## Distance to the site's neighbours and change in volume per atom across point defects in crystals that contain antimony

For 9 point defects in crystals that contain antimony, the distance to the site's neighbours and change in volume per atom were calculated with CHGNet 0.3.0 using the chgnet package, and the results are collected below.

```
crystal       crystal structure                                                             defect  mean distance to neighbours (Å)  change in volume (%)
GaSb                zinc blende                                         Mn-doped, cell of 32 atoms                             2.66                -0.882
InAlSb2                    P3m1                                                             25% Zn                             2.70                -3.099
Al2In2Sb2AsP               Pmm2                                                           12.5% Sn                             2.72                 1.814
MnCrSb2                   P-3m1                                                              25% V                             2.74                -0.286
SrCu2Sb2                 P4/nmm                                                           12.5% Cd                             2.80                 0.214
MgAuSb                    I-4m2  Te-doped, −2% biaxial strain in the (001) plane, cell of 24 atoms                             2.89                 0.639
MgCuSb             half-Heusler                                         Cd-doped, cell of 24 atoms                             2.93                 4.056
Ga5Sb2As2P                 Imm2                                                             10% Pb                             2.93                 3.356
InSb                zinc blende                                                             25% Gd                             3.00                 2.783
```

As a rule, the change in volume per atom and the distance to the site's neighbours go up together here, though not in every case. Al2In2Sb2AsP with 12.5% Sn does not fit this tendency. Its change in volume per atom is larger than that of SrCu2Sb2 with 12.5% Cd (1.814 % against 0.214 %), yet its distance to the site's neighbours is smaller (2.72 Å against 2.80 Å). Of all the crystals listed, InSb with 25% Gd comes out with the largest distance to the site's neighbours (3.00 Å), while Mn-doped GaSb has the smallest (2.66 Å).